Computed effective electron mass, effective hole mass and band gap for crystals that contain gallium

Runs in CP2K with PBE gave the effective electron mass, effective hole mass and band gap of the 10 crystals that contain gallium listed in the table. Before these runs, the structures had been relaxed using LDA. Unlike the other columns, the mean atomic mass followed directly from the formula.

| crystal | electron mass (mₑ) | hole mass (mₑ) | band gap (eV) | mean atomic mass (u) |
|---|---|---|---|---|
| Sc5GaN6 (P-62m) | 0.45 | 0.38 | 0.8 | 32 |
| Y3GaInN5 (R3m) | 0.43 | 0.66 | 1.3 | 52 |
| YAlGaN3 (P3m1) | 0.38 | 0.57 | 1.0 | 38 |
| Al5GaN6 (P31m) | 0.30 | 0.69 | 4.0 | 24 |
| Sc3GaIn2N6 (C2/m) | 0.24 | 0.59 | 0.6 | 43 |
| GaInO3 (P6_3/mmc) | 0.21 | 1.60 | 1.7 | 47 |
| AlGaInN3 (P2_1) | 0.20 | 0.49 | 1.9 | 42 |
| GaAlSb2 (Cm) | 0.09 | 0.13 | 0.4 | 85 |
| GaIn5P6 (Pm) | 0.07 | 0.15 | 0.8 | 69 |
| AlGa2InAs4 (Cm) | 0.05 | 0.10 | 0.6 | 73 |

A larger effective hole mass tended to go with a larger band gap in this table. One case ran the other way: Y3GaInN5, with the larger effective hole mass (0.66 mₑ against 0.49 mₑ for AlGaInN3), had a band gap of 1.3 eV, smaller than the 1.9 eV of AlGaInN3.

Another exception was found for Sc3GaIn2N6 and Sc5GaN6. Sc3GaIn2N6 showed a larger effective hole mass than Sc5GaN6, 0.59 mₑ against 0.38 mₑ, while its band gap was smaller, 0.6 eV against 0.8 eV. At the top of the range for effective hole mass stood GaInO3 with 1.60 mₑ, and at the bottom stood AlGa2InAs4 with 0.10 mₑ.